Crystals of space group I4/m that contain oxygen and their band gap, density of states near the Fermi level and maximum atomic spin moment

Calculations with r2SCAN in VASP provided the band gap, density of states near the Fermi level and maximum atomic spin moment for the 12 crystals of space group I4/m that contain oxygen in the following table.

```
crystal    band gap (eV)  DOS within 0.2 eV of the Fermi level (states/eV per atom)  max. spin moment of an atom (μB)
Ca2FePbO6           0.00                                                       0.03                             3.315
La2InRuO6           0.00                                                       0.44                             0.806
La2GaRuO6           0.00                                                       0.37                             0.776
Sr2NbRuO6           0.00                                                       0.30                             0.800
Sr2FePbO6           0.00                                                       0.03                             3.321
Ca2LiRuO6           0.00                                                       0.32                             0.740
La2ScRuO6           0.00                                                       0.13                             0.816
Sr2MgReO6           0.00                                                       0.34                             0.815
TiRuPb2O6           0.00                                                       0.24                             1.417
Sr2HfRuO6           0.00                                                       0.29                             1.450
La2AlRuO6           0.00                                                       0.34                             0.758
Sr2CaRuO6           0.00                                                       0.31                             1.415
```

For maximum atomic spin moment, the extremes are Sr2FePbO6 with 3.321 μB and Ca2LiRuO6 with 0.740 μB. Where the maximum atomic spin moment is larger, the density of states near the Fermi level is in most cases lower. Compared with Ca2LiRuO6, La2InRuO6 has the larger maximum atomic spin moment (0.806 μB against 0.740 μB), but its density of states near the Fermi level, 0.44 states/eV per atom, is higher than the 0.32 states/eV per atom of Ca2LiRuO6. A mean maximum atomic spin moment of 2.684 μB holds for the 3 crystals that contain lead, against 0.931 μB for all others.